### The effective hole mass, density, volume per atom and band gap of crystals of three elements

In the table I have put together the effective hole mass, density, volume per atom and band gap of 11 crystals of three elements. I calculated every value myself in VASP at the r2SCAN+D3(BJ) level.

| crystal | hole mass (mₑ) | density (g/cm³) | volume per atom (Å³) | band gap (eV) |
|---|---|---|---|---|
| ZrHfSe4 (P2/c) | 0.544 | 6.404 | 25.305 | 0.69 |
| Sr2AuP (Heusler) | 0.179 | 6.446 | 25.967 | 0.81 |
| PtSnS4 (P3m1) | 1.306 | 5.817 | 21.031 | 1.16 |
| Ge3Sb2O9 (P6_3/m) | 1.522 | 4.867 | 14.755 | 3.56 |
| MgPbP2 (I-42d) | 0.225 | 4.689 | 25.983 | 0.82 |
| GaB3N4 (C2/m) | 0.793 | 3.296 | 9.960 | 1.91 |
| AlSbAs2 (Pmn2_1) | 0.433 | 4.482 | 27.653 | 0.86 |
| Cd2TeS (P-4m2) | 0.249 | 5.387 | 29.628 | 0.95 |
| HfTiS4 (P3m1) | 0.698 | 4.679 | 20.974 | 0.64 |
| Al2SbP (P-4m2) | 0.262 | 3.526 | 24.337 | 0.89 |
| ZrNCl (R-3m) | 0.962 | 4.521 | 17.223 | 2.06 |

As far as I can see, the volume per atom tends to be smaller where the effective hole mass is larger, with some exceptions. An example that breaks the pattern is PtSnS4 compared with GaB3N4. Its effective hole mass (1.306 mₑ) is larger than that of GaB3N4 (0.793 mₑ), and still its volume per atom (21.031 Å³) is larger than the 9.960 Å³ of GaB3N4. Of all the crystals in the table, Cd2TeS has the largest volume per atom (29.628 Å³) and GaB3N4 the smallest (9.960 Å³).